Crystals of space group P4/nmm that contain phosphorus: maximum zone-centre phonon frequency without LO shift, lattice parameter a, minimum optical phonon frequency and formation energy

This covers 6 crystals of space group P4/nmm that contain phosphorus. The maximum zone-centre phonon frequency without LO shift, lattice parameter a, minimum optical phonon frequency and formation energy in the table were all obtained from SevenNet-0 calculations in SevenNet 0.13.0.

```
crystal,"max. phonon at Γ, no LO shift (cm⁻¹)",a (Å),min. optical phonon at Γ (cm⁻¹),formation energy (eV/atom)
La2PN,462.71,4.6128,18.2,-1.39
YAlPt2P,310.20,4.4653,-30.2,-1.00
BaCdPF,281.02,4.3819,45.9,-1.82
ZrIrP2,360.76,3.8486,47.1,-0.91
Sb2POF,420.85,3.8232,-87.8,-0.94
ZrPdP2,278.65,3.7413,-52.9,-0.86
```

Crystals with a higher formation energy mostly have a smaller lattice parameter a, though not in every case. One exception is La2PN compared with BaCdPF: the formation energy of La2PN is higher (-1.39 eV/atom against -1.82 eV/atom), but its lattice parameter a is larger, at 4.6128 Å against 4.3819 Å. At the top end for lattice parameter a is La2PN with 4.6128 Å. At the bottom is ZrPdP2 with 3.7413 Å.

In the table, a frequency with a minus sign is an imaginary frequency. Where one shows up, the structure is not stable in the form it was computed in. Bear in mind that some of these crystals exist only on paper, and calculations like these don't show which ones can be made.